The density and effective electron mass of crystals that contain oxygen from calculation

The table lists the density and effective electron mass of 12 crystals that contain oxygen. All values were calculated with r2SCAN in VASP.

```
crystal,structure,density (g/cm³),electron mass (mₑ)
Gd2TeO2,I4/mmm,7.94,2.89
SiGeSn4O8,P3m1,5.16,1.06
Ba3HfTi2O9,Pmm2,6.81,0.88
Ge2O3,P2_1/c,5.86,0.88
Al3GaCu4O8,C2/m,5.44,0.63
GeCO4,F-43m,2.72,0.54
SrTaNO2,P4mm,7.71,0.51
SrCaHf2O6,P4/mmm,7.06,0.50
Si2Sb3AsO14,P3,4.22,0.48
ZrHfPb2O6,P4mm,9.00,0.33
As2O3,P-3m1,5.68,0.32
LaZnPO,R-3m,5.65,0.29
```

Gd2TeO2 has the largest effective electron mass of the table, 2.89 mₑ. LaZnPO has the smallest, 0.29 mₑ. The effective electron masses and the densities of these crystals appear unrelated.